The work function and density of states near the Fermi level of films with (11-20) faces

The table summarizes r2SCAN results from VASP 6.6.1 for the work function and density of states near the Fermi level of 10 films with (11-20) faces. The crystal structures had been relaxed beforehand with PBE.

| crystal | crystal structure | film | work function (eV) | DOS within 0.2 eV of the Fermi level (states/eV per atom) |
|---|---|---|---|---|
| TaSiC2(11-20) | R3m | 4.8 Å | 4.4 | 0.253 |
| WSiC2(11-20) | R3m | 9.3 Å | 4.6 | 0.362 |
| AgAu2Pd(11-20) | P-6m2 | 5.8 Å | 4.7 | 0.403 |
| HfMoCN(11-20) | P3m1 | 7.5 Å | 4.1 | 0.513 |
| TiNbN2(11-20) | P3m1 | 6.4 Å | 3.4 | 0.533 |
| Al4CuRu(11-20) | R-3m | 6.2 Å | 4.4 | 0.607 |
| In4CoAu(11-20) | R-3m | 9.1 Å | 4.3 | 0.627 |
| CaGa2(11-20) | P6/mmm | 4.3 Å | 3.5 | 0.750 |
| AlRuW(11-20) | P3m1 | 7.1 Å | 4.3 | 0.765 |
| Zr(11-20) | hcp | 9.7 Å | 3.1 | 0.810 |

The density of states near the Fermi level spans from 0.253 states/eV per atom for TaSiC2(11-20) up to 0.810 states/eV per atom for Zr(11-20). Looking down the table, the crystals with a larger work function mostly show a lower density of states near the Fermi level. Still, there are departures from the trend, such as AlRuW(11-20) and TiNbN2(11-20). Here AlRuW(11-20) has the larger work function, at 4.3 eV against 3.4 eV, while its density of states near the Fermi level is higher, at 0.765 states/eV per atom against 0.533 states/eV per atom. AgAu2Pd(11-20) and TaSiC2(11-20) also go against the tendency. With 4.7 eV, AgAu2Pd(11-20) has the larger work function of the two (TaSiC2(11-20): 4.4 eV), but its density of states near the Fermi level of 0.403 states/eV per atom is higher than the 0.253 states/eV per atom found for TaSiC2(11-20). On average, the density of states near the Fermi level comes to 0.376 states/eV per atom for the 3 crystals that contain carbon and to 0.642 states/eV per atom for the others.